Set out below are the mean nearest-neighbour distance and layer spacing of 12 sheets that contain tin. Every value was calculated with Quantum ESPRESSO, using rev-vdW-DF2.

```json
[
  {"crystal": "BaSn2PbF8", "form": "2 layers", "mean nearest-neighbour distance (Å)": 2.28, "layer spacing (Å)": 6.94},
  {"crystal": "BaSnF4", "form": "2 layers", "mean nearest-neighbour distance (Å)": 2.34, "layer spacing (Å)": 10.85},
  {"crystal": "ZnSnSeS", "form": "3 layers", "mean nearest-neighbour distance (Å)": 2.50, "layer spacing (Å)": 7.96},
  {"crystal": "ZrSn3S8", "form": "2 layers", "mean nearest-neighbour distance (Å)": 2.58, "layer spacing (Å)": 5.90},
  {"crystal": "PtSn3Se8", "form": "2 layers", "mean nearest-neighbour distance (Å)": 2.62, "layer spacing (Å)": 5.90},
  {"crystal": "TaSn3Se8", "form": "2 layers", "mean nearest-neighbour distance (Å)": 2.63, "layer spacing (Å)": 6.17},
  {"crystal": "GeSnSe2", "form": "3 layers", "mean nearest-neighbour distance (Å)": 2.64, "layer spacing (Å)": 5.64},
  {"crystal": "SnSeS", "form": "4 layers", "mean nearest-neighbour distance (Å)": 2.66, "layer spacing (Å)": 5.97},
  {"crystal": "Sn2AsBr", "form": "2 layers", "mean nearest-neighbour distance (Å)": 2.78, "layer spacing (Å)": 11.54},
  {"crystal": "Sn2TeSe", "form": "2 layers", "mean nearest-neighbour distance (Å)": 2.83, "layer spacing (Å)": 6.04},
  {"crystal": "SnPbTeSe2", "form": "2 layers", "mean nearest-neighbour distance (Å)": 2.86, "layer spacing (Å)": 10.00},
  {"crystal": "SnSb2Te2Se2", "form": "2 layers", "mean nearest-neighbour distance (Å)": 2.94, "layer spacing (Å)": 13.79}
]
```

No evident connection between the mean nearest-neighbour distance and the layer spacing emerges from these values. If one separates the 3 crystals that contain tellurium from the others, the mean layer spacing is 9.94 Å in the first group and 7.43 Å in the second.